# Overview of elastic constant C12, longitudinal speed of sound, elastic constant C11 and transverse speed of sound in crystals of space group R3m that contain silver

For 9 crystals of space group R3m that contain silver, the elastic constant C12, longitudinal speed of sound, elastic constant C11 and transverse speed of sound were calculated with MACE-MPA-0 in MACE. The results are given below.

| crystal | C12 (GPa) | longitudinal speed of sound (km/s) | C11 (GPa) | transverse speed of sound (km/s) |
|---|---|---|---|---|
| Al3NiAg | 78.04 | 5.1 | 133 | 2.44 |
| AlCu2Ag | 79.54 | 4.5 | 154 | 2.19 |
| NiAg2Ru | 112.20 | 4.4 | 240 | 2.15 |
| Li4ZnAg2Si | 29.21 | 4.3 | 103 | 2.36 |
| AlCu2Ag2 | 76.31 | 4.1 | 145 | 1.97 |
| Li4ZnGaAg2 | 27.93 | 3.8 | 86 | 2.03 |
| AlAgSeS | 35.34 | 3.8 | 61 | 1.57 |
| Li4ZnAg2Sn | 26.36 | 3.6 | 85 | 1.99 |
| AgInTe2 | 31.10 | 2.8 | 50 | 1.13 |

Al3NiAg shows the highest transverse speed of sound in the table (2.44 km/s). The lowest transverse speed of sound belongs to AgInTe2 (1.13 km/s). Crystals with a higher longitudinal speed of sound tend to have a higher transverse speed of sound as well, though not without exception. One exception is AlCu2Ag2 compared with Li4ZnGaAg2. Its longitudinal speed of sound of 4.1 km/s exceeds the 3.8 km/s of Li4ZnGaAg2, while its transverse speed of sound of 1.97 km/s is lower than the 2.03 km/s of Li4ZnGaAg2.

Whether each of these crystals can actually be made is not shown by such calculations, and some exist only on paper.